We calculate density and lattice parameter a for 16 crystals with the cubic perovskite structure with PBEsol, using VASP, and list them below. The mean atomic mass is not a calculated result. It follows from the formula.

| crystal | mean atomic mass (u) | density (g/cm³) | a (Å) |
|---|---|---|---|
| NaPbI3 | 122.18 | 4.196 | 6.230 |
| ZnTlBr3 | 101.89 | 6.230 | 5.140 |
| ScWAs3 | 90.71 | 6.668 | 4.834 |
| BaBiO3 | 78.86 | 7.884 | 4.363 |
| NaGeBr3 | 67.07 | 3.515 | 5.411 |
| BaCeO3 | 65.09 | 6.127 | 4.451 |
| SrHfO3 | 62.82 | 7.598 | 4.095 |
| PbTiO3 | 60.61 | 8.353 | 3.921 |
| BaMoO3 | 56.26 | 7.180 | 4.022 |
| RbAsS3 | 51.31 | 3.774 | 4.833 |
| CaTlH3 | 49.50 | 5.553 | 4.198 |
| SrZrO3 | 45.37 | 5.339 | 4.132 |
| SiAsP3 | 39.19 | 3.293 | 4.623 |
| SrCoO3 | 38.91 | 6.005 | 3.776 |
| SrTiO3 | 36.70 | 5.155 | 3.895 |
| LiTcO3 | 30.39 | 4.634 | 3.791 |

As a rule, where the lattice parameter a is larger, the mean atomic mass is higher too. Not every pair follows the rule. The lattice parameter a of SiAsP3 is larger than that of SrHfO3, 4.623 Å against 4.095 Å, yet its mean atomic mass, 39.19 u, is lower than that of SrHfO3, 62.82 u. With almost equal lattice parameters a (4.834 Å and 4.833 Å), ScWAs3 and RbAsS3 still differ clearly in mean atomic mass: 90.71 u against 51.31 u. Down one group, the lattice parameter a shows no steady trend: SrTiO3 3.895 Å, SrZrO3 4.132 Å, SrHfO3 4.095 Å.